## Computed values of volume per atom and band gap for crystals that contain iodine

The table lists the volume per atom and band gap of 14 crystals that contain iodine, as calculated with LDA in Quantum ESPRESSO 7.5. The mean atomic masses are obtained from the formulas, not from the calculations.

| crystal | volume per atom (Å³) | mean atomic mass (u) | band gap (eV) |
|---|---|---|---|
| LaI3 (R-3) | 43.85 | 130 | 2.67 |
| CsBa2PI2 (P-6m2) | 40.46 | 115 | 0.99 |
| Cs2LiSbI6 (P4/mmm) | 39.88 | 116 | 0.00 |
| Sr2FeI6 (Fm-3m) | 31.40 | 110 | 0.42 |
| Mg2IBr3 (P-6m2) | 31.11 | 69 | 1.49 |
| FePb2I6 (Fm-3m) | 30.24 | 137 | 0.00 |
| Zn4SiIBr3 (P-43m) | 27.04 | 73 | 0.00 |
| Sr2IN (R-3m) | 25.07 | 79 | 1.76 |
| LiAlPI (R3m) | 24.44 | 48 | 0.00 |
| Li4I3Br (Pm-3m) | 23.16 | 61 | 3.96 |
| Li2IBr (P4/mmm) | 21.78 | 55 | 4.29 |
| Cu2ICl (P-4m2) | 21.20 | 72 | 0.73 |
| Li4IBr3 (Pm-3m) | 20.30 | 49 | 4.81 |
| Li2HI (P4/mmm) | 19.09 | 35 | 2.66 |

In most cases, the crystals with a larger volume per atom are also those with a higher mean atomic mass. One exception concerns CsBa2PI2 and FePb2I6. The volume per atom is larger for CsBa2PI2 (40.46 Å³) than for FePb2I6 (30.24 Å³), while the mean atomic mass of CsBa2PI2, at 115 u, is lower than that of FePb2I6, at 137 u. Of all crystals listed, LaI3 has the largest volume per atom (43.85 Å³), while Li2HI has the smallest (19.09 Å³). For Sr2FeI6 and Mg2IBr3, the volume per atom is nearly equal (31.40 Å³ and 31.11 Å³), while the mean atomic mass differs markedly (110 u and 69 u).